## Calculated maximum zone-centre phonon frequency without LO shift and density of crystals that contain silicon

Given below: maximum zone-centre phonon frequency without LO shift and density of 9 crystals that contain silicon. All values were calculated with r2SCAN+D3(BJ)-ATM, using the unnamed code.

```json
[
  {"crystal": "Ti2SiGeO8", "structure": "I-4m2", "max. phonon at Γ, no LO shift (cm⁻¹)": 986.86, "density (g/cm³)": 4.5},
  {"crystal": "TiSiO4", "structure": "P-42_1m", "max. phonon at Γ, no LO shift (cm⁻¹)": 887.45, "density (g/cm³)": 4.3},
  {"crystal": "SiO2", "structure": "rutile", "max. phonon at Γ, no LO shift (cm⁻¹)": 963.56, "density (g/cm³)": 4.3},
  {"crystal": "SiSeS", "structure": "P3m1", "max. phonon at Γ, no LO shift (cm⁻¹)": 524.14, "density (g/cm³)": 3.8},
  {"crystal": "HfTiSi2S8", "structure": "I-4m2", "max. phonon at Γ, no LO shift (cm⁻¹)": 611.41, "density (g/cm³)": 3.7},
  {"crystal": "MgSiAs2", "structure": "I-42d", "max. phonon at Γ, no LO shift (cm⁻¹)": 397.82, "density (g/cm³)": 3.6},
  {"crystal": "SrSi2", "structure": "P6/mmm", "max. phonon at Γ, no LO shift (cm⁻¹)": 435.36, "density (g/cm³)": 3.6},
  {"crystal": "SiO2", "structure": "P3_221", "max. phonon at Γ, no LO shift (cm⁻¹)": 1160.81, "density (g/cm³)": 2.7},
  {"crystal": "TiSiO4", "structure": "F-43m", "max. phonon at Γ, no LO shift (cm⁻¹)": 1098.92, "density (g/cm³)": 1.9}
]
```

Maximum zone-centre phonon frequency without LO shift and density appear unrelated in these data. The maximum zone-centre phonon frequency without LO shift is highest for SiO2 (P3_221) (1160.81 cm⁻¹) and lowest for MgSiAs2 (397.82 cm⁻¹). For the 5 crystals that contain oxygen, the maximum zone-centre phonon frequency without LO shift averages 1019.52 cm⁻¹. For the remaining crystals it averages 492.18 cm⁻¹.